The table lists the effective electron mass, mean nearest-neighbour distance and band gap of 7 crystals of space group P-3m1 that contain oxygen, as calculated with LDA in VASP. Unlike the other values, the mean atomic mass follows from the chemical formula.

\begin{tabular}{lrrrr}
\hline
crystal & electron mass (mₑ) & mean nearest-neighbour distance (Å) & mean atomic mass (u) & band gap (eV) \\
\hline
Ba3SrTa2O9 & 0.66 & 2.161 & 67.0 & 3.4 \\
Na3Ta2SbO9 & 0.84 & 2.114 & 46.4 & 3.2 \\
Na3TaSb2O9 & 0.29 & 2.110 & 42.5 & 1.9 \\
Sr3ZrTi2O9 & 0.55 & 2.100 & 39.6 & 2.2 \\
LaYSc2O6 & 0.92 & 2.087 & 41.4 & 3.2 \\
Al2GaInO6 & 0.29 & 1.900 & 33.5 & 2.8 \\
SnSiO4 & 0.47 & 1.723 & 35.1 & 1.9 \\
\hline
\end{tabular}

The effective electron mass is mostly larger where the band gap is larger. An exception is formed by Ba3SrTa2O9 and LaYSc2O6: the band gap of Ba3SrTa2O9 (3.4 eV) is larger than that of LaYSc2O6 (3.2 eV), yet its effective electron mass (0.66 mₑ) is smaller than that of LaYSc2O6 (0.92 mₑ).

With LDA, band gaps are usually obtained smaller than those measured.